### Crystals that contain oxygen: elastic constant C11, elastic constant C44 and band gap

The following table gives calculated values of elastic constant C11, elastic constant C44 and band gap for 9 crystals that contain oxygen. All calculations used PBEsol and were run in VASP 6.6.1. It is known that PBEsol usually gives band gaps smaller than those measured.

```
crystal,C11 (GPa),C44 (GPa),band gap (eV)
AgO (P4_2/mmc),144,5.12,0.000
V2O3 (R-3m),249,20.67,0.000
LaScIn2O6 (P-6m2),189,32.18,1.072
CdSnO3 (R32),242,48.76,0.442
NaLaSn2O6 (P4/mmm),301,62.65,1.610
Ni3O4 (Fd-3m),290,66.30,0.000
MgAlInO4 (R3m),255,69.85,2.567
Li2ScInO4 (I-4m2),250,79.01,2.955
ScAlO3 (R3m),322,124.60,4.036
```

Split the table into the 3 crystals that contain scandium and the rest. The mean band gap is 2.688 eV for the first group and 0.770 eV for the second. In general, the larger the band gap, the higher the elastic constant C44, although the trend is not strict. Compare LaScIn2O6 and Ni3O4: the band gap is 1.072 eV for LaScIn2O6 and 0.000 eV for Ni3O4, so LaScIn2O6 has the larger band gap. Its elastic constant C44, however, is lower: 32.18 GPa against 66.30 GPa.